Here, 6 films that contain caesium are listed with their ionisation energy, band gap and electron affinity. Each value was computed with LDA in Quantum ESPRESSO 7.5. Before these calculations, all structures were relaxed with PBE.

<table>
<tr><th>crystal</th><th>crystal structure</th><th>film</th><th>ionisation energy (eV)</th><th>band gap (eV)</th><th>electron affinity (eV)</th></tr>
<tr><td>CsTlI2(110)</td><td>–</td><td>11 Å, Tl at the surface</td><td>6.025</td><td>2.6</td><td>3.38</td></tr>
<tr><td>CsI(110)</td><td>–</td><td>11 Å, Cs at the surface</td><td>5.369</td><td>3.3</td><td>2.10</td></tr>
<tr><td>CsKI2(110)</td><td>–</td><td>11 Å, K at the surface</td><td>5.610</td><td>3.1</td><td>2.53</td></tr>
<tr><td>Cs2IF(11-20)</td><td>R-3m</td><td>9.6 Å</td><td>5.367</td><td>3.3</td><td>2.12</td></tr>
<tr><td>Cs2O(11-20)</td><td>R-3m</td><td>10.7 Å</td><td>2.429</td><td>0.5</td><td>1.92</td></tr>
<tr><td>CsRbI2(110)</td><td>–</td><td>11 Å, Rb at the surface</td><td>5.497</td><td>3.1</td><td>2.37</td></tr>
</table>

When the ionisation energy is higher, the electron affinity is usually larger too. One exception can be seen when CsI(110) is compared with Cs2IF(11-20). CsI(110) has the higher ionisation energy, 5.369 eV against 5.367 eV. But its electron affinity is smaller, 2.10 eV against 2.12 eV.